## A table of crystals of four elements with effective electron mass and volume per atom

We ran r2SCAN+rVV10 in the unnamed plane-wave code on 7 crystals of four elements. What came out is the effective electron mass and volume per atom you see in the table. Everything is calculated except the mean atomic mass. That one you read off the formula.

```
crystal            electron mass (mₑ)  volume per atom (Å³)  mean atomic mass (u)
Ti2SiSnO8 (Cmm2)                  1.7                  10.1                 30.88
Ca2ScVO6 (I4/m)                   1.0                  11.3                 27.20
InGaZnO4 (R3m)                    0.2                  11.6                 44.85
La2SnPbO6 (R-3)                   0.9                  15.7                 69.97
Zn5TeSe3S (Imm2)                  0.1                  22.9                 72.35
Mg2SiGeAs4 (I-4)                  0.5                  23.8                 56.13
HgSnPb4S6 (P-3m1)                 0.2                  24.8                111.70
```

Put the effective electron mass next to the mean atomic mass. Mostly, when one goes up, the other goes down. The trend isn't perfect. Compare La2SnPbO6 with InGaZnO4. Effective electron mass: 0.9 mₑ and 0.2 mₑ. Mean atomic mass: 69.97 u and 44.85 u. So La2SnPbO6 has the larger effective electron mass, but its mean atomic mass is higher. Which crystal has the largest effective electron mass? That's Ti2SiSnO8, at 1.7 mₑ. The smallest belongs to Zn5TeSe3S, at 0.1 mₑ. There are 4 crystals here that contain oxygen. On average their effective electron mass is 0.9 mₑ, against 0.3 mₑ for the remaining ones.